### Band gap and lattice parameter a across crystals of space group R-3c

For 9 crystals of space group R-3c, band gap and lattice parameter a were calculated with rSCAN using VASP 6.6.1. The results are tabulated below.

```json
[
  {"crystal": "MgCO3", "band gap (eV)": 5.7, "a (Å)": 4.625},
  {"crystal": "Al2O3", "band gap (eV)": 7.2, "a (Å)": 4.749},
  {"crystal": "CaCO3", "band gap (eV)": 5.7, "a (Å)": 5.003},
  {"crystal": "CdSiO3", "band gap (eV)": 3.3, "a (Å)": 5.064},
  {"crystal": "CdGeO3", "band gap (eV)": 1.8, "a (Å)": 5.275},
  {"crystal": "CaGeO3", "band gap (eV)": 3.4, "a (Å)": 5.556},
  {"crystal": "Zr3O", "band gap (eV)": 0.0, "a (Å)": 5.652},
  {"crystal": "Zr3N", "band gap (eV)": 0.0, "a (Å)": 5.666},
  {"crystal": "Zr3C", "band gap (eV)": 0.0, "a (Å)": 5.737}
]
```

Of the crystals listed, Zr3C has the largest lattice parameter a (5.737 Å) and MgCO3 the smallest lattice parameter a (4.625 Å). Where the band gap is larger, the lattice parameter a is mostly smaller. Al2O3 departs from this. Its band gap is larger than that of MgCO3 (7.2 eV against 5.7 eV), yet its lattice parameter a is larger (4.749 Å against 4.625 Å).